For 9 sheets that contain sulfur, band gap and energy above the bulk were calculated with r2SCAN+D3(BJ) in the unnamed code. The table sums up what came out.

| crystal | form | band gap (eV) | energy above the bulk (J/m²) |
|---|---|---|---|
| NbSnS4 | 4 layers | 0.00 | 0.381 |
| WMoSe3S | 3 layers | 0.86 | 0.483 |
| Zr3Hf2S10 | single layer | 1.54 | 0.330 |
| ReMoSeS3 | 2 layers | 0.00 | 0.490 |
| NbWSe2S2 | 4 layers | 0.00 | 0.569 |
| In4TeSeS2 | 3 layers | 1.26 | 0.239 |
| Zn2In2S5 | single layer | 0.00 | 0.884 |
| Hf3SeS5 | 2 layers | 1.33 | 0.336 |
| WS2 | 2 layers | 1.49 | 0.472 |

- WMoSe3S and ReMoSeS3 have nearly the same energy above the bulk (0.483 J/m² and 0.490 J/m²), but their values for band gap differ clearly: 0.86 eV against 0.00 eV.
- Sorting by energy above the bulk mostly sorts by band gap in reverse: crystals with a higher energy above the bulk generally show a smaller band gap.
- The trend breaks for WMoSe3S and NbSnS4. With 0.483 J/m² against 0.381 J/m², the energy above the bulk of WMoSe3S is higher, while its band gap of 0.86 eV is larger than the 0.00 eV of NbSnS4.